# Crystals that contain oxygen with their computed density, minimum direct gap and effective hole mass

For 12 crystals that contain oxygen, the table gives the density, minimum direct gap and effective hole mass. These are calculated values, obtained with r2SCAN+rVV10 in the unnamed plane-wave code.

| crystal | structure | density (g/cm³) | minimum direct gap (eV) | hole mass (mₑ) |
|---|---|---|---|---|
| SrHfSnPbO6 | Pmmm | 8.38 | 4.012 | 0.622 |
| TiTa2SnO8 | I-42m | 8.00 | 0.422 | 3.894 |
| HfGeSn2O8 | Pmm2 | 7.83 | 1.525 | 1.710 |
| Sr2HfSnO6 | Fm-3m | 6.97 | 4.906 | 1.202 |
| CaZr2PbO6 | Cmmm | 6.42 | 3.391 | 0.523 |
| Sr2ZrHfO6 | Fm-3m | 6.41 | 4.114 | 1.284 |
| ZrGe2O6 | P-31m | 5.90 | 4.326 | 1.901 |
| LiWBiO6 | Imma | 5.82 | 2.021 | 5.345 |
| W2MoO9 | Cmmm | 5.66 | 1.339 | 1.863 |
| ZnSeO4 | I4_1/a | 5.06 | 3.208 | 2.478 |
| Si3GeO8 | Cmmm | 4.86 | 4.955 | 1.250 |
| Y2ScAlO6 | P-6m2 | 4.57 | 3.615 | 1.466 |

The highest density in the table belongs to SrHfSnPbO6, at 8.38 g/cm³. At the other end, Y2ScAlO6 has the lowest density, at 4.57 g/cm³. In this table the density and the effective hole mass show no clear relation to each other. Although the density of ZrGe2O6 (5.90 g/cm³) nearly matches that of LiWBiO6 (5.82 g/cm³), the effective hole mass of ZrGe2O6 is 1.901 mₑ, well away from the 5.345 mₑ of LiWBiO6. If you separate out the 4 crystals that contain tin, their mean density comes to 7.79 g/cm³. The remaining crystals have a mean of 5.59 g/cm³.

Calculations of this kind do not tell whether all of these crystals can be made, and some of them exist only on paper.